Each of the 8 crystals of two elements in this table comes with its formation energy and density, as calculated with PBEsol in the unnamed code.

```json
[
  {"crystal": "SiSn", "structure": "R3m", "formation energy (eV/atom)": 0.1915, "density (g/cm³)": 4.55},
  {"crystal": "HfH2", "structure": "I4/mmm", "formation energy (eV/atom)": -0.5812, "density (g/cm³)": 11.79},
  {"crystal": "ZrCu2", "structure": "Cmcm", "formation energy (eV/atom)": -0.0477, "density (g/cm³)": 7.99},
  {"crystal": "Pb3Sb", "structure": "Pmmm", "formation energy (eV/atom)": 0.0189, "density (g/cm³)": 10.51},
  {"crystal": "Al7Ga", "structure": "P4/mmm", "formation energy (eV/atom)": 0.0023, "density (g/cm³)": 3.30},
  {"crystal": "AgSb2", "structure": "P2_1/c", "formation energy (eV/atom)": 0.1108, "density (g/cm³)": 6.77},
  {"crystal": "OsSb2", "structure": "Pnnm", "formation energy (eV/atom)": -0.0166, "density (g/cm³)": 11.29},
  {"crystal": "LiPt8", "structure": "I4/mmm", "formation energy (eV/atom)": -0.1711, "density (g/cm³)": 19.84}
]
```

There is a clear tendency here for a higher density to come with a lower formation energy. Compare AgSb2 with Al7Ga. AgSb2 has a higher density, 6.77 g/cm³ against 3.30 g/cm³, and still its formation energy, at 0.1108 eV/atom, is higher than that of Al7Ga, at 0.0023 eV/atom. LiPt8 has the highest density in the table, at 19.84 g/cm³, and Al7Ga the lowest, at 3.30 g/cm³.